**Point defects in crystals that contain tellurium compared by change in volume per atom and distance to the site's neighbours**

For 12 point defects in crystals that contain tellurium, the table gives change in volume per atom and distance to the site's neighbours. The values come from LDA calculations that I run in SIESTA 5.4.2.

```
crystal     crystal structure                      defect  change in volume (%)  mean distance to neighbours (Å)
WMoTeS3                  P3m1   N-doped, cell of 24 atoms                −1.456                           2.0145
W4Te3Se5                   Cm                       20% P                −1.153                           2.3802
HgTe              zinc blende   P-doped, cell of 32 atoms                −2.478                           2.4628
WTeS                     C2/m                    12.5% In                 3.068                           2.5110
W3MoTe4Se4               Pmm2  As-doped, cell of 24 atoms                −2.170                           2.5223
CdHgTeS                   R3m  Al-doped, cell of 28 atoms                −0.614                           2.5241
Hg8Te7Se                 Pmm2                    12.5% Al                −0.552                           2.6927
WTeSe                   P-6m2                      25% Ta                 1.108                           2.7664
Zn3TeSeS                 P3m1   I-doped, cell of 24 atoms                 4.162                           2.7849
Ge2Sb2Te5               P-3m1                      20% As                −6.562                           2.8287
MoTeS                      Cm                    12.5% Bi                 3.834                           2.9312
Bi3Te2S                 P-3m1                      25% Se                −2.369                           3.0676
```

The distance to the site's neighbours is largest for Bi3Te2S with 25% Se, at 3.0676 Å, and smallest for N-doped WMoTeS3, at 2.0145 Å. The distance to the site's neighbours tells you little about the change in volume per atom here. The two show no clear link in this table.